Band gaps of crystals with the fluorite structure

We calculated the band gaps of 6 crystals with the fluorite structure with PBE+SOC, using Elk 10.4.9. The results are summarized in the table. Structural relaxation was done beforehand, with PBEsol. The mean atomic mass in the table follows from the chemical formula alone.

```
crystal	mean atomic mass (u)	band gap (eV)
PbBr2	122.3	2.3
PbCl2	92.7	2.9
TiSi2	34.7	0.0
PbF2	81.7	4.3
EuH2	51.3	0.0
CoSi2	38.4	0.0
```

As a rule, the mean atomic mass is higher where the band gap is larger, though the trend is not strict. Compare PbF2 with PbBr2: the band gap is 4.3 eV for PbF2 and 2.3 eV for PbBr2, so PbF2 has the larger band gap. Its mean atomic mass, however, is lower, 81.7 u against 122.3 u.

The band gap drops steadily as one element is replaced by the next heavier member of its group (PbF2 4.3 eV, PbCl2 2.9 eV, PbBr2 2.3 eV). Taking only the 3 crystals that contain lead, the band gap averages 3.2 eV. The remaining crystals average 0.0 eV.